Below are 10 crystals that contain selenium. For each one the table gives the effective hole mass and volume per atom, as calculated with LDA in VASP. LDA typically underestimates volumes slightly, and the densities are correspondingly a little too high.

| crystal | structure | hole mass (mₑ) | volume per atom (Å³) |
|---|---|---|---|
| BeSe | NiAs type | 0.39 | 14.189 |
| WSeS | P-6m2 | 0.73 | 18.344 |
| ZnCu2SiSe4 | I-42m | 0.18 | 20.238 |
| Al4Cd2Se7S | R3m | 0.56 | 21.672 |
| ZrHf2Se2S4 | C2/m | 0.46 | 21.863 |
| Al4Se3S | P3m1 | 0.42 | 23.178 |
| Li2In2Se3S | C2 | 0.42 | 23.965 |
| CdSe | wurtzite | 0.14 | 27.342 |
| CsHgSbSe2S | Cmc2_1 | 0.47 | 29.082 |
| LiY3TeSeS3 | P-6 | 0.71 | 34.476 |

In this table, volume per atom and effective hole mass show no clear relation to each other. At the top end of the volume per atom range sits LiY3TeSeS3 with 34.476 Å³, and at the bottom end sits BeSe with 14.189 Å³.